For 10 sheets that contain selenium, the ionisation energy and electron affinity were calculated with r2SCAN+rVV10, using VASP, and are listed below. The structures used here come from a prior relaxation with rev-vdW-DF2.

```
crystal                form  ionisation energy (eV)  electron affinity (eV)
Sc2Ge2Se5      single layer                     6.0                   4.908
Ti2Tl2AsPSe10      2 layers                     5.9                   4.864
MgIn2Se4       single layer                     5.6                   4.437
Sb2Se3         single layer                     5.4                   4.361
MnPSe3         single layer                     5.1                   4.976
Ge2SeS             3 layers                     4.9                   3.569
Mo2Te3Se           2 layers                     4.7                   3.800
GeSe               2 layers                     4.7                   3.544
SnSe               3 layers                     4.6                   3.564
B2SeC              2 layers                     4.0                   3.410
```

Sc2Ge2Se5 shows the highest ionisation energy in the table, 6.0 eV. The lowest ionisation energy, 4.0 eV, belongs to B2SeC. Across the table, the ionisation energy mostly increases with the electron affinity. Compared with Ti2Tl2AsPSe10, MnPSe3 has a larger electron affinity (4.976 eV against 4.864 eV) but an ionisation energy that is lower (5.1 eV against 5.9 eV). This pair runs against the tendency.